We calculated the lattice parameter c, longitudinal speed of sound and lattice parameter b of 6 crystals of space group Imma that contain tungsten with PET-OMat-S, using UPET. The table collects the results.

| crystal | c (Å) | longitudinal speed of sound (km/s) | b (Å) |
|---|---|---|---|
| WSnS4 | 10.745 | 3.549 | 7.908 |
| PdWS4 | 10.110 | 3.282 | 7.390 |
| ScVW | 7.472 | 4.303 | 5.255 |
| HfVW | 7.413 | 4.238 | 5.265 |
| TiVW | 7.264 | 4.825 | 5.214 |
| CoIrW | 6.830 | 5.153 | 5.124 |

Crystals with a larger lattice parameter b mostly have a lower longitudinal speed of sound. Compare WSnS4 and PdWS4. The lattice parameter b of WSnS4 is larger, 7.908 Å against 7.390 Å, but its longitudinal speed of sound is higher: 3.549 km/s against 3.282 km/s. The longitudinal speed of sound ranges from 3.282 km/s for PdWS4 up to 5.153 km/s for CoIrW.